This table reports calculated minimum optical phonon frequency and maximum zone-centre phonon frequency without LO shift for 9 crystals of space group P4/mmm. All values come from MACE-MPA-0+D3(BJ) calculations performed in MACE 0.3.16.

```
crystal    min. optical phonon at Γ (cm⁻¹)  max. phonon at Γ, no LO shift (cm⁻¹)
Ba2ZrPbO6                           -64.56                                697.51
Sr2HfPbO6                           -87.35                                735.82
ZrHfPb2O6                          -118.09                                759.41
BaCaSn2O6                          -124.09                                773.96
Sr2ZrPbO6                          -183.27                                746.35
HfAl2PbO6                          -184.53                                859.70
CaHf2PbO6                          -192.28                                834.34
Ca2ZrPbO6                          -239.31                                797.45
BaSc2HfO6                          -251.57                                860.82
```

Crystals with a higher maximum zone-centre phonon frequency without LO shift tend to have a lower minimum optical phonon frequency, although the trend is not without exceptions. HfAl2PbO6 and Ca2ZrPbO6 go against this tendency. HfAl2PbO6 has the higher maximum zone-centre phonon frequency without LO shift of the two (859.70 cm⁻¹ against 797.45 cm⁻¹). Yet its minimum optical phonon frequency is higher: -184.53 cm⁻¹ against -239.31 cm⁻¹. Of all entries, BaSc2HfO6 has the highest maximum zone-centre phonon frequency without LO shift and Ba2ZrPbO6 the lowest maximum zone-centre phonon frequency without LO shift, at 860.82 cm⁻¹ and 697.51 cm⁻¹ respectively. Taking separately the 4 crystals that contain zirconium, one finds a mean maximum zone-centre phonon frequency without LO shift of 750.18 cm⁻¹ for them and of 812.93 cm⁻¹ for the rest. In the sequence Ca2ZrPbO6 797.45 cm⁻¹, Sr2ZrPbO6 746.35 cm⁻¹, Ba2ZrPbO6 697.51 cm⁻¹, only one element changes, descending one group of the periodic table, and each step lowers the maximum zone-centre phonon frequency without LO shift. The phonon frequencies are tabulated with imaginary values given as negative numbers. Any such value means that the structure, in this form, is not stable. These calculations do not indicate whether each crystal can be produced. Some of the crystals considered exist only on paper.